Crystals that contain sulfur: band gap and density

The table below lists the band gap and density of 9 crystals that contain sulfur, all calculated with PBEsol in GPAW 26.7.0.

| crystal | structure | band gap (eV) | density (g/cm³) |
|---|---|---|---|
| RbNaS3 | Cmc2_1 | 1.16 | 2.522 |
| Al2TeSeS | Cc | 2.45 | 3.689 |
| BeCdSeS | Pmm2 | 1.52 | 4.731 |
| Zn4TeS3 | Amm2 | 0.66 | 4.739 |
| Ti2SnPbS6 | P4/mmm | 0.00 | 4.932 |
| Zn3Cd3SeS5 | Pmm2 | 0.00 | 5.881 |
| CsRbPt3S4 | Cmmm | 1.44 | 6.715 |
| CoNiSeS | P3m1 | 0.00 | 7.072 |
| Ag8S | F-43m | 0.00 | 8.526 |

Where the band gap is larger, the density is mostly lower, though not in every case. Compare BeCdSeS and RbNaS3. Although BeCdSeS has the larger band gap (1.52 eV, with 1.16 eV for RbNaS3), its density is higher, at 4.731 g/cm³ against 2.522 g/cm³.